The maximum shift of a host atom, defect formation energy and outward shift of the neighbours given below were computed for 10 point defects in crystals that contain gallium at the PET-OMat-S level, with UPET 0.3.1 used for all runs.

| crystal | crystal structure | defect | max. shift of a host atom (Å) | defect formation energy (eV) | mean outward shift of neighbours (Å) |
|---|---|---|---|---|---|
| GaInSb2 | R3m | Ga vacancy, cell of 27 atoms | 0.543 | 1.91 | -0.279 |
| Ga2Se3 | Cc | Se vacancy (site 1 of 3), cell of 29 atoms | 0.737 | 2.33 | -0.151 |
| Al2Ga4InN7 | R3m | Ga-on-Al antisite (site 1 of 2), cell of 42 atoms | 0.058 | 1.76 | 0.057 |
| GaB2AsN2 | Cm | N vacancy (4-fold site), cell of 35 atoms | 0.885 | 3.36 | 0.630 |
| Al2GaAs2P | P3m1 | As vacancy (next to 1 Al and 3 Ga), cell of 23 atoms | 0.527 | 3.04 | -0.127 |
| AlGaIn2P4 | R3m | P vacancy (next to 1 Ga and 3 In), cell of 31 atoms | 0.246 | 1.99 | -0.120 |
| GaInAsP | C222 | In-on-Ga antisite, −2.4% biaxial strain in the (110) plane, cell of 32 atoms | 0.141 | 0.37 | 0.131 |
| AlGa2InP4 | R3m | P vacancy (next to 3 Al and 1 Ga), cell of 31 atoms | 0.345 | 3.67 | -0.068 |
| GaIn3As3P | R3m | As-on-P antisite, cell of 32 atoms | 0.062 | -0.14 | 0.061 |
| AlGaSbP | Pmm2 | Ga-on-Al antisite, cell of 32 atoms | 0.013 | 0.22 | 0.004 |

In terms of maximum shift of a host atom, the N vacancy in GaB2AsN2 comes out on top with 0.885 Å, and the Ga-on-Al antisite in AlGaSbP at the bottom with 0.013 Å. Where a crystal has a larger maximum shift of a host atom than another, its defect formation energy is in most cases higher as well. Exceptions exist, such as the Se vacancy in Ga2Se3 compared with the P vacancy in AlGa2InP4. The maximum shift of a host atom of the Se vacancy in Ga2Se3 (0.737 Å) is larger than that of the P vacancy in AlGa2InP4 (0.345 Å), but its defect formation energy (2.33 eV) is lower than 3.67 eV.